**Results for crystals of three elements: formation energy and mean nearest-neighbour distance**

The table below lists the formation energy and mean nearest-neighbour distance of 9 crystals of three elements, calculated with r2SCAN in the unnamed code.

```
crystal           formation energy (eV/atom)  mean nearest-neighbour distance (Å)
NbWMo (P3m1)                          −0.074                               2.7622
GaIn3Sb4 (Pmm2)                       −0.229                               2.7510
TaMnZn (Ama2)                          0.079                               2.4136
Ni3PdSi8 (Pm-3m)                      −0.281                               2.3613
NbAgS3 (R3c)                          −0.683                               2.3561
CoIr2Si6 (Immm)                       −0.481                               2.3360
ZrTi3B8 (P6/mmm)                      −1.074                               1.9644
NbGaO4 (P-4m2)                        −2.455                               1.9219
ZnGe2O5 (Cmcm)                        −1.685                               1.8558
```

In terms of mean nearest-neighbour distance, the extremes are NbWMo (2.7622 Å) and ZnGe2O5 (1.8558 Å). On the whole, the mean nearest-neighbour distance tends to rise with the formation energy. For TaMnZn and NbWMo the pattern is reversed: TaMnZn has the higher formation energy (0.079 eV/atom vs −0.074 eV/atom) but the smaller mean nearest-neighbour distance (2.4136 Å vs 2.7622 Å).